Computed transverse speed of sound and Young's modulus for a set of crystals of space group Imm2

Calculated transverse speed of sound and Young's modulus are given below for 15 crystals of space group Imm2. All values were obtained with PET-OMAD-S using UPET 0.3.1.

| crystal | transverse speed of sound (km/s) | Young's modulus (GPa) |
|---|---|---|
| ZnCd4Se2S3 | 1.9 | 50.7 |
| HfTaVC3 | 3.7 | 393.6 |
| Mg3Se2S | 2.1 | 35.7 |
| MgZnHgTe3 | 1.5 | 37.2 |
| Ta2NbN3 | 3.9 | 489.4 |
| Al3As2P | 3.4 | 95.8 |
| AlB4Sb3As2 | 3.3 | 151.3 |
| TiVW2N2 | 3.1 | 308.7 |
| ZrHf3TiN5 | 3.6 | 362.4 |
| Si4Ge4SnC | 3.2 | 115.4 |
| Sc2GeSeS3 | 3.2 | 98.0 |
| Cd5TeSe4 | 1.6 | 39.4 |
| W4Si7Ge | 4.0 | 392.9 |
| Cd3SeS2 | 1.7 | 41.8 |
| Cd5TeSe2S2 | 1.7 | 42.5 |

The Young's modulus and the transverse speed of sound tend to go up and down together across the table. Compare Al3As2P and TiVW2N2: the transverse speed of sound is higher for Al3As2P (3.4 km/s as opposed to 3.1 km/s), yet the Young's modulus of Al3As2P is lower, at 95.8 GPa against 308.7 GPa. Averaged over the 3 crystals that contain nitrogen, the Young's modulus is 386.8 GPa, compared with 124.5 GPa for the others.